The 10 crystals of three elements in the table come with their mean nearest-neighbour distance and maximum atomic spin moment. These are PBE results from Quantum ESPRESSO 7.5. The mean atomic mass follows directly from each formula.

\begin{tabular}{lrrrr}
\hline
crystal & structure & mean nearest-neighbour distance (Å) & max. spin moment of an atom (μB) & mean atomic mass (u) \\
\hline
KNiF3 & P4/mmm & 2.202 & 1.6 & 31.0 \\
FeSO4 & Cmcm & 1.582 & 3.3 & 25.3 \\
MnSiN2 & Pna2\_1 & 1.835 & 3.6 & 27.8 \\
Mn2CoNi & P2/m & 2.436 & 2.1 & 56.9 \\
NbCrN2 & P-6m2 & 2.114 & 0.7 & 43.2 \\
VAlSb & P3\_112 & 2.754 & 0.4 & 66.6 \\
Mn2CdTe3 & P-6m2 & 2.926 & 4.2 & 100.8 \\
AlCoRh2 & P-3m1 & 2.582 & 2.0 & 72.9 \\
Mg4MnS5 & P3m1 & 2.452 & 4.2 & 31.2 \\
Co2NiRu3 & P-3m1 & 2.444 & 1.3 & 80.0 \\
\hline
\end{tabular}

Of all entries, Mn2CdTe3 has the largest mean nearest-neighbour distance, 2.926 Å. FeSO4 has the smallest one, 1.582 Å. In this table, mean atomic mass and mean nearest-neighbour distance tend to rise together. An example against the trend: Mn2CoNi has a mean atomic mass of 56.9 u, Mg4MnS5 one of 31.2 u. The mean nearest-neighbour distance of Mn2CoNi is 2.436 Å, which is smaller than 2.452 Å for Mg4MnS5.